### Crystals that contain tin: density, formation energy and volume per atom

We calculated the density, formation energy and volume per atom of 12 crystals that contain tin with MACE-MPA-0, using MACE. The results are collected in the table. The column for mean atomic mass came from the formula alone, not from the calculations.

| crystal | density (g/cm³) | formation energy (eV/atom) | mean atomic mass (u) | volume per atom (Å³) |
|---|---|---|---|---|
| Ni3Sn2Bi2 (Cm) | 9.91 | -0.09 | 118.78 | 19.899 |
| Hf3SnO8 (P-4m2) | 9.53 | -3.17 | 65.18 | 11.354 |
| Sn4Pb6Te6Se3S (C2) | 7.11 | -0.42 | 137.63 | 32.130 |
| Sr2HfSnO6 (Pmna) | 6.84 | -2.97 | 56.84 | 13.800 |
| SnPb3S4 (P4/mmm) | 6.75 | -0.51 | 108.57 | 26.699 |
| Cu2HgSnSe4 (I-42m) | 6.19 | -0.29 | 95.28 | 25.546 |
| ZnSnO2 (P-6m2) | 5.94 | -1.03 | 54.02 | 15.104 |
| MgCdSn2O6 (Cm) | 5.78 | -1.84 | 47.01 | 13.513 |
| Ca2RuSnO6 (I4/m) | 5.25 | -2.09 | 39.59 | 12.525 |
| Ca2TiSnO6 (P4/mmm) | 4.51 | -2.72 | 34.27 | 12.608 |
| Ca6SnPbO2 (Fm-3m) | 4.25 | -1.65 | 59.84 | 23.370 |
| HfTiSn2O8 (P3m1) | 2.84 | -2.38 | 49.31 | 28.791 |

Ni3Sn2Bi2 came out with the highest density, 9.91 g/cm³, while HfTiSn2O8 had the lowest density, 2.84 g/cm³. There was a general trend in the table for the mean atomic mass to be higher when the density was higher. The trend did not hold for MgCdSn2O6 and Ca6SnPbO2: MgCdSn2O6 had the higher density (5.78 g/cm³, against 4.25 g/cm³ for Ca6SnPbO2), but its mean atomic mass, 47.01 u, was lower than that of Ca6SnPbO2, 59.84 u. Although the atoms of Ca6SnPbO2 were heavier, it was the less dense of the two, because they took up more room: 23.370 Å³ per atom against 13.513 Å³ for MgCdSn2O6. With almost equal densities (6.84 g/cm³ and 6.75 g/cm³), Sr2HfSnO6 and SnPb3S4 still came out with clearly different mean atomic masses, 56.84 u and 108.57 u. These calculations said nothing about whether each crystal can be made. Some are known only on paper.